Calculated energy above the bulk and band gap of sheets that contain selenium

We calculated the energy above the bulk and band gap for 7 sheets that contain selenium and collected the results in the table below. The method was PBE+D4, and the program was VASP.

```
crystal           form  energy above the bulk (J/m²)  band gap (eV)
Sb2Te2Se      2 layers                         0.485            0.4
GaInSe3       2 layers                         0.426            0.0
Bi2Te2Se      3 layers                         0.419            0.4
Sb2TeSe2  single layer                         0.413            0.8
Sb2Se3    single layer                         0.396            0.6
Bi2Se3        3 layers                         0.389            0.4
In2TeSe   single layer                         0.309            1.1
```

When we sorted the crystals by energy above the bulk, the band gap mostly went the other way: where the energy above the bulk was higher, the band gap was usually smaller. Not all crystals followed this. Compared with Bi2Se3, Sb2TeSe2 had a higher energy above the bulk, 0.413 J/m² against 0.389 J/m², and still a larger band gap, 0.8 eV against 0.4 eV.